**Minimum direct gap and formation energy for a set of crystals that contain potassium**

I calculated the minimum direct gap and formation energy of 17 crystals that contain potassium with r2SCAN in GPAW 26.7.0, and the results are in the table below. The mean atomic mass is given by the formula alone, so it is not a calculated result.

| crystal | minimum direct gap (eV) | mean atomic mass (u) | formation energy (eV/atom) |
|---|---|---|---|
| K2PdH4 (I4/mmm) | 3.0 | 26.95 | -0.3640 |
| K3Sb (P6_3/mmc) | 0.8 | 59.76 | -0.5555 |
| K4ZnAs2 (C222_1) | 1.3 | 53.09 | -0.5823 |
| KMgBi (P4/nmm) | 1.0 | 90.79 | -0.6313 |
| KGeI3 (R3m) | 1.2 | 98.49 | -0.9841 |
| K3SbSe4 (R3c) | 1.8 | 69.37 | -1.0364 |
| K2GeBr6 (P4/mnc) | 1.3 | 70.03 | -1.3491 |
| K2PbBr6 (P4/mnc) | 1.0 | 84.98 | -1.3608 |
| K2SnBr6 (P4/mnc) | 2.0 | 75.15 | -1.4918 |
| K2PtCl4 (P4/mmm) | 2.2 | 59.30 | -1.5883 |
| K2YAuCl6 (Fm-3m) | 3.1 | 57.68 | -1.9168 |
| KBaI3 (R-3) | 4.7 | 111.43 | -2.0503 |
| KNaCl2 (P4/mmm) | 5.5 | 33.25 | -2.1168 |
| K3ScCl6 (Fm-3m) | 4.6 | 37.50 | -2.3113 |
| KAsF6 (R-3) | 6.4 | 28.50 | -2.6097 |
| KInF4 (I-4m2) | 4.9 | 38.32 | -2.7365 |
| KAlF4 (I-4m2) | 7.5 | 23.68 | -3.4873 |

The formation energy ranges from -3.4873 eV/atom for KAlF4 to -0.3640 eV/atom for K2PdH4. The minimum direct gap and the formation energy mostly move in opposite directions here: when the minimum direct gap is larger, the formation energy tends to be lower.

Compare K2PdH4 and K2PbBr6: the minimum direct gap is larger for K2PdH4 (3.0 eV, against 1.0 eV), but the formation energy is higher (-0.3640 eV/atom, against -1.3608 eV/atom). No uniform trend of the formation energy accompanies the steps down the group in K2GeBr6 -1.3491 eV/atom, K2SnBr6 -1.4918 eV/atom, K2PbBr6 -1.3608 eV/atom.